Calculations with PET-MAD-S 1.6 in UPET 0.3.1 gave the estimated Vickers hardness and elastic constant C33 listed here. The table holds 9 crystals that contain tin.

```
crystal	estimated Vickers hardness (GPa)	C33 (GPa)
Ge5SnN8 (R-3m)	23.3	484.8
Ge2SnN4 (R3m)	19.5	457.9
Si6SnC (R3m)	8.5	187.1
Si5Sn (I-4m2)	6.9	123.4
Si4Ge5Sn (I-4)	6.4	114.9
SiGe4Sn (P3m1)	5.1	123.9
Ge9Sn (R3m)	4.9	114.5
GeSn (wurtzite)	4.1	106.9
SiGeSn6 (P-4m2)	3.3	64.7
```

The highest elastic constant C33 in the table belongs to Ge5SnN8. The lowest belongs to SiGeSn6. There is a tendency here. A higher estimated Vickers hardness mostly means a higher elastic constant C33. Si5Sn and SiGe4Sn are one exception. The estimated Vickers hardness of Si5Sn is higher (6.9 GPa against 5.1 GPa). But its elastic constant C33 is lower (123.4 GPa against 123.9 GPa).